Basal-plane Drude plasma energy, phonon-limited resistivity at 300 K and electron mean free path at 300 K of crystals that contain molybdenum

We calculated the basal-plane Drude plasma energy, phonon-limited resistivity at 300 K and electron mean free path at 300 K of 14 crystals that contain molybdenum at the r2SCAN level with the unnamed plane-wave code. The values are listed in the table below. The mean atomic mass is fixed by the chemical formula and is therefore not a result of the calculations.

```
crystal,structure,basal-plane Drude plasma energy (eV),resistivity from phonons at 300 K (μΩ cm),mean atomic mass (u),electron mean free path at 300 K (nm)
Cu4Mo,I4/m,2.9,42.7,70,3.4
Mo2P3,P-6m2,3.3,24.8,57,12.5
WMoGeC,P3m1,3.4,24.0,91,6.9
Pt4Mo,I4/m,4.1,27.5,175,4.9
MoSb,WC type,4.2,23.1,109,7.7
AlWMoC,P3m1,4.8,38.1,80,4.1
VMoC,P3m1,5.0,12.6,53,7.8
TiMoGe2,P4mm,6.0,17.7,72,7.1
TiTaMo2,P4mm,6.7,18.4,105,4.3
TaMo2,P4/mmm,7.2,4.7,124,19.6
TaMo2,I4/mmm,7.2,4.1,124,23.7
Ta2Mo3,I4/mmm,7.4,5.7,130,15.9
TaMo,P4/nmm,7.6,6.1,138,13.1
W2Mo,P-3m1,7.8,5.2,155,16.5
```

Across the table, the phonon-limited resistivity at 300 K is highest for Cu4Mo (42.7 μΩ cm) and lowest for TaMo2 (I4/mmm) (4.1 μΩ cm). In most cases, a crystal whose electron mean free path at 300 K is longer has a phonon-limited resistivity at 300 K that is lower.

The trend does not hold for Mo2P3 and TiMoGe2. The electron mean free path at 300 K is longer for Mo2P3 (12.5 nm) than for TiMoGe2 (7.1 nm), but the phonon-limited resistivity at 300 K of Mo2P3, 24.8 μΩ cm, is higher than the 17.7 μΩ cm of TiMoGe2. A mean phonon-limited resistivity at 300 K of 7.8 μΩ cm is found for the 5 crystals that contain tantalum, and a mean of 24.0 μΩ cm for all others.